**Table of lattice parameter c, elastic constant C44 and elastic constant C11: crystals of the NiAs type**

The table collects calculated lattice parameter c, elastic constant C44 and elastic constant C11 for 9 crystals of the NiAs type. The method was PET-OMAD-S, and the program UPET.

| crystal | c (Å) | C44 (GPa) | C11 (GPa) |
|---|---|---|---|
| CdTe | 6.94 | 3.20 | 66 |
| CdS | 6.37 | 8.28 | 104 |
| SrO | 6.16 | 35.96 | 158 |
| NiAs | 4.96 | 53.20 | 190 |
| AlRh | 7.66 | 69.70 | 231 |
| ScS | 6.34 | 86.63 | 143 |
| NbAs | 6.91 | 167.05 | 198 |
| TiO | 5.75 | 191.89 | 431 |
| NbP | 6.68 | 196.39 | 238 |

Looking down the column for elastic constant C11, we find the highest value for TiO (431 GPa) and the lowest for CdTe (66 GPa). On the whole, the elastic constant C44 is higher where the elastic constant C11 is higher, though the tendency is not without exceptions. An exception is NiAs: its elastic constant C11 is higher than that of ScS (190 GPa against 143 GPa), yet its elastic constant C44 is lower (53.20 GPa against 86.63 GPa).